### Young's modulus, Debye temperature and elastic constant C44 of crystals that contain rhenium

Here we give the Young's modulus, Debye temperature and elastic constant C44 of 9 crystals that contain rhenium. The values come from PBEsol calculations in VASP.

```
crystal   structure  Young's modulus (GPa)  elastic Debye temperature (K)  C44 (GPa)
ReB2       P6_3/mmc                  679.4                            747     278.50
Re2W3          R-3m                  413.2                            377     151.10
TaRe2        I4/mmm                  378.5                            361     152.25
ReW3       P4_2/mmc                  365.8                            355     107.02
V2ReW       Heusler                  326.7                            411     107.57
TiTaRe2        P4mm                  294.6                            352     121.95
AlRe3         Fm-3m                  280.5                            341     143.57
TiRe      CsCl type                  232.4                            349      76.49
Cs2ReCl6      Fm-3m                   16.5                            134       7.51
```

The table shows a trend. When the Young's modulus is higher, the Debye temperature is mostly higher too. Compare TaRe2 and V2ReW: Young's modulus 378.5 GPa and 326.7 GPa, Debye temperature 361 K and 411 K. Here the crystal with the higher Young's modulus has the lower Debye temperature, against the trend. Of all crystals here, ReB2 has the highest Debye temperature. Its value is 747 K. The lowest Debye temperature belongs to Cs2ReCl6, with 134 K.